Table of calculated volume per atom and maximum zone-centre phonon frequency without LO shift for crystals that contain indium

Calculations with PBE in SIESTA 5.4.2 were carried out for 6 crystals that contain indium. The table gives the resulting volume per atom and maximum zone-centre phonon frequency without LO shift.

```
crystal      structure  volume per atom (Å³)  max. phonon at Γ, no LO shift (cm⁻¹)
GaInSb2           P3m1                 33.73                                   198
Al2In2Sb3As       Pmm2                 31.71                                   317
In4As3P          I-42m                 29.23                                   291
GaInAs2           P3m1                 27.19                                   237
GaInP2            P3m1                 23.93                                   340
GaInN2            P3m1                 14.10                                   614
```

There is a general tendency for the volume per atom to be smaller in crystals with a higher maximum zone-centre phonon frequency without LO shift. The tendency does not hold for Al2In2Sb3As and GaInAs2: with 317 cm⁻¹ the maximum zone-centre phonon frequency without LO shift of Al2In2Sb3As is higher than the 237 cm⁻¹ of GaInAs2, while the volume per atom of Al2In2Sb3As, 31.71 Å³, is larger than that of GaInAs2, 27.19 Å³.